Using the unnamed code at the PBEsol level, we obtain the Poisson's ratio, effective electron mass and effective hole mass of 10 crystals that contain antimony, listed in the table.

| crystal | structure | Poisson's ratio | electron mass (mₑ) | hole mass (mₑ) |
|---|---|---|---|---|
| Al4Ga2Sb3AsP2 | Pm | 0.2646 | 0.107 | 0.172 |
| Ga5SbAs2P2 | Imm2 | 0.2462 | 0.047 | 0.101 |
| Sr2MgSb2 | Cmc2_1 | 0.2525 | 0.277 | 0.400 |
| AlGa2Sb3 | I-4m2 | 0.2560 | 0.028 | 0.067 |
| Ba2SbPO6 | Fm-3m | 0.2923 | 0.387 | 0.957 |
| Al3In3Sb2As3P | P31m | 0.2899 | 0.051 | 0.128 |
| Al5SbAs3P | R3m | 0.2703 | 0.325 | 0.276 |
| CsSb4F13 | I-4 | 0.3154 | 1.828 | 8.142 |
| Al2SbAs | Pmn2_1 | 0.2694 | 0.342 | 0.333 |
| SrBiSbO6 | P312 | 0.2977 | 0.430 | 3.771 |

In most cases a larger effective electron mass comes with a higher Poisson's ratio. A comparison of Sr2MgSb2 and Al3In3Sb2As3P runs against this tendency. Sr2MgSb2 has the larger effective electron mass of the two (0.277 mₑ against 0.051 mₑ), while its Poisson's ratio (0.2525) is lower than that of Al3In3Sb2As3P (0.2899). CsSb4F13 has the highest Poisson's ratio in the table (0.3154), and Ga5SbAs2P2 has the lowest Poisson's ratio (0.2462). Grouping the 3 crystals that contain gallium gives a mean Poisson's ratio of 0.2556. Outside this group the mean is 0.2839.